**Results for films with (010) faces: minimum direct gap and ionisation energy**

For 12 films with (010) faces, minimum direct gap and ionisation energy were calculated with HSE06@PBE in GPAW and are given in the table. The structures used here came from an earlier relaxation with r2SCAN.

```
crystal          crystal structure    film  minimum direct gap (eV)  ionisation energy (eV)
CaCl2(010)                    Pnnm  12.8 Å                      6.8                     8.8
AlGaO3(010)                     Cc   5.6 Å                      4.9                     8.4
MgZnO2(010)                     Cm   4.9 Å                      3.9                     7.0
PbF2(010)                     Pnma   7.7 Å                      5.7                     7.6
GaAlAs2(010)                    Cm  10.0 Å                      2.3                     5.7
ZrHfO4(010)                     Pc  10.5 Å                      5.9                     8.4
YNbO4(010)                    Imm2   6.6 Å                      5.6                     7.9
Ga3InAs2P2(010)                 Cm   4.0 Å                      2.6                     5.8
Au2O3(010)                    Fdd2   9.6 Å                      1.4                     7.5
LaTaO4(010)                   P2/c   5.7 Å                      6.4                     7.9
NaNO2(010)                    Imm2  13.5 Å                      3.9                     7.6
Nb2O5(010)                    Pmmn   6.4 Å                      4.8                     7.0
```

In most pairs of crystals, the one with the higher ionisation energy also had the larger minimum direct gap. Against this tendency, AlGaO3(010) had a higher ionisation energy than PbF2(010) (8.4 eV and 7.6 eV) but a smaller minimum direct gap (4.9 eV and 5.7 eV). Likewise, Au2O3(010) had a higher ionisation energy than Ga3InAs2P2(010) (7.5 eV against 5.8 eV), while the minimum direct gap of Au2O3(010) (1.4 eV) was smaller than that of Ga3InAs2P2(010) (2.6 eV). Although PbF2(010) and Au2O3(010) were close in ionisation energy (7.6 eV, 7.5 eV), their minimum direct gap was not: 5.7 eV for PbF2(010), 1.4 eV for Au2O3(010).